Calculated maximum atomic spin moment, density of states near the Fermi level and degree of spin polarisation near the Fermi level of crystals that contain sulfur

Values of maximum atomic spin moment, density of states near the Fermi level and degree of spin polarisation near the Fermi level are given for 7 crystals that contain sulfur. They were obtained from vdW-DF-cx calculations run in SIESTA. The atomic positions and cell shapes come from an earlier relaxation with PBE+D3(BJ).

| crystal | structure | max. spin moment of an atom (μB) | DOS within 0.2 eV of the Fermi level (states/eV per atom) | degree of spin polarisation (%) |
|---|---|---|---|---|
| VSn2Se3S3 | P3m1 | 1.4 | 0.26 | 76.0 |
| Zr2VSe3S3 | P3m1 | 1.3 | 0.26 | 64.0 |
| VSbS4 | P3m1 | 1.2 | 0.51 | 43.8 |
| VWSe2S2 | P3m1 | 0.8 | 0.27 | 42.9 |
| VWSeS3 | P3m1 | 0.7 | 0.32 | 23.5 |
| VReTeS3 | P3m1 | 0.6 | 0.73 | 24.6 |
| NbReS4 | P-6m2 | 0.1 | 0.75 | 4.0 |

A higher density of states near the Fermi level mostly goes with a smaller maximum atomic spin moment in these crystals. The trend does not hold for VSbS4 relative to VWSe2S2: density of states near the Fermi level 0.51 states/eV per atom against 0.27 states/eV per atom, maximum atomic spin moment 1.2 μB against 0.8 μB. The crystal with the higher density of states near the Fermi level thus has the larger maximum atomic spin moment. The 4 crystals that contain selenium have a mean density of states near the Fermi level of 0.28 states/eV per atom, the remaining ones 0.66 states/eV per atom.